Calculated minimum optical phonon frequency and volume per atom of crystals that contain tin

Calculated minimum optical phonon frequency and volume per atom are given for 8 crystals that contain tin, using PBE as implemented in the unnamed code.

```
crystal      structure  min. optical phonon at Γ (cm⁻¹)  volume per atom (Å³)
Mg4SiSn3As8       P3m1                            31.98                 27.62
ZrSnTe          P4/nmm                            75.99                 24.70
Ga7Sn               R3                            30.87                 20.50
Cu2ZnSnS4          I-4                            75.03                 20.44
Ag5AuSn2          Pmm2                            47.91                 19.45
Mg4SiSn3N8        P3m1                            98.28                 13.50
Ge5SnN8             Pm                            85.08                 13.41
Zn2GeSnN4           Pc                           103.83                 12.81
```

Among all entries, Mg4SiSn3As8 has the largest volume per atom at 27.62 Å³, while Zn2GeSnN4 has the smallest at 12.81 Å³. Where the minimum optical phonon frequency is higher, the volume per atom is usually smaller. For ZrSnTe and Ag5AuSn2, the trend is reversed: 75.99 cm⁻¹ against 47.91 cm⁻¹ in minimum optical phonon frequency, but 24.70 Å³ against 19.45 Å³ in volume per atom, so the volume per atom of ZrSnTe is larger.